**Calculated mean nearest-neighbour distance, transverse speed of sound and elastic constant C13 for crystals that contain lanthanum**

Below are mean nearest-neighbour distance, transverse speed of sound and elastic constant C13 for 11 crystals that contain lanthanum. They come from calculations with MACE-MPA-0+D3(BJ), carried out in MACE.

\begin{tabular}{lrrrr}
\hline
crystal & structure & mean nearest-neighbour distance (Å) & transverse speed of sound (km/s) & C13 (GPa) \\
\hline
LaLuAl2O6 & P-3m1 & 1.94 & 3.179 & 141.1 \\
La2ZnSiO6 & P4/mmm & 1.99 & 3.685 & 118.0 \\
LaAlO3 & R-3c & 2.02 & 4.045 & 100.0 \\
LaTi2AgO6 & P4/mmm & 2.09 & 3.717 & 145.4 \\
NaLaAu4O8 & I-4 & 2.10 & 1.937 & 58.1 \\
LaScIn2O6 & P-3m1 & 2.16 & 2.868 & 111.5 \\
LaIn2PO6 & P-3m1 & 2.17 & 2.603 & 85.8 \\
LaIn2AsO6 & P-3m1 & 2.18 & 2.610 & 85.7 \\
LaIn2SbO6 & P-3m1 & 2.18 & 2.716 & 92.7 \\
NaLaTe2 & R-3m & 3.21 & 1.868 & 16.8 \\
CsLaTe2 & R-3m & 3.38 & 1.726 & 17.4 \\
\hline
\end{tabular}

The elastic constant C13 is highest for LaTi2AgO6, with 145.4 GPa, and lowest for NaLaTe2, with 16.8 GPa. There is a tendency for transverse speed of sound and elastic constant C13 to go up together, with some exceptions. For LaAlO3 and LaLuAl2O6 the order is different: LaAlO3 has the higher transverse speed of sound (4.045 km/s versus 3.179 km/s), while its elastic constant C13 (100.0 GPa) is lower than that of LaLuAl2O6 (141.1 GPa).